Calculated minimum optical phonon frequency and minimum direct gap for crystals that contain iodine

Calculations with PBE in Quantum ESPRESSO 7.5 gave the minimum optical phonon frequency and minimum direct gap for 12 crystals that contain iodine, which are tabulated below. The mean atomic mass was not a result of the calculations but followed from the chemical formula.

```
crystal,structure,min. optical phonon at Γ (cm⁻¹),minimum direct gap (eV),mean atomic mass (u)
CsTlIBr,P4/mmm,-43,2.83,136.02
TlPbI3,cubic perovskite,-38,1.42,158.46
Ag3I2Br,P-6m2,-31,0.84,109.55
Rb5ICl4,P4/mmm,-29,3.85,69.60
KTlI2,P4/mmm,16,2.91,124.32
Li4PbSe2I2,P4/mmm,17,0.87,71.86
CsInI2,P-3m1,24,2.56,125.38
KI,NiAs type,44,3.77,83.00
CsRbICl,R3m,45,3.81,95.18
Mg2PI,P3m1,64,2.09,51.62
KIO3,R3m,83,2.54,42.80
Na3IO,Pm-3m,98,2.01,42.37
```

The minimum optical phonon frequency tended to fall as the mean atomic mass rose. Against this tendency, the mean atomic mass of CsInI2 (125.38 u) exceeded that of Rb5ICl4 (69.60 u), while the minimum optical phonon frequency of CsInI2, at 24 cm⁻¹, was higher than that of Rb5ICl4, at -29 cm⁻¹.

The table reported imaginary phonon frequencies as negative numbers. Any such entry meant that the structure was not stable in the given form.